# Results for crystals that contain aluminium: Debye temperature, Poisson's ratio, formation energy and estimated Vickers hardness

The table lists Debye temperature, Poisson's ratio, formation energy and estimated Vickers hardness for 9 crystals that contain aluminium, calculated with PET-OMat-S in UPET.

```
crystal	structure	elastic Debye temperature (K)	Poisson's ratio	formation energy (eV/atom)	estimated Vickers hardness (GPa)
AlGa6As4P3	R3m	360.50	0.2390	-0.38	6.34
AlGa3Sb2As2	P1	283.43	0.2451	-0.22	4.85
AlGaInN3	P2_1	577.39	0.2553	-0.64	13.88
Al5Sb2As2P	R3m	343.45	0.2609	-0.32	5.13
AlGa2In2P5	I-4m2	364.22	0.2638	-0.37	5.88
Al2In3P5	R3m	351.29	0.2739	-0.36	5.40
AlIn2Sb3	I-4m2	205.17	0.2824	-0.11	3.06
AlIn4Sb4As	Imm2	206.12	0.2829	-0.13	3.14
AlIn5Sb6	Cm	187.13	0.3098	-0.11	2.68
```

Where the estimated Vickers hardness is higher, the formation energy is usually lower.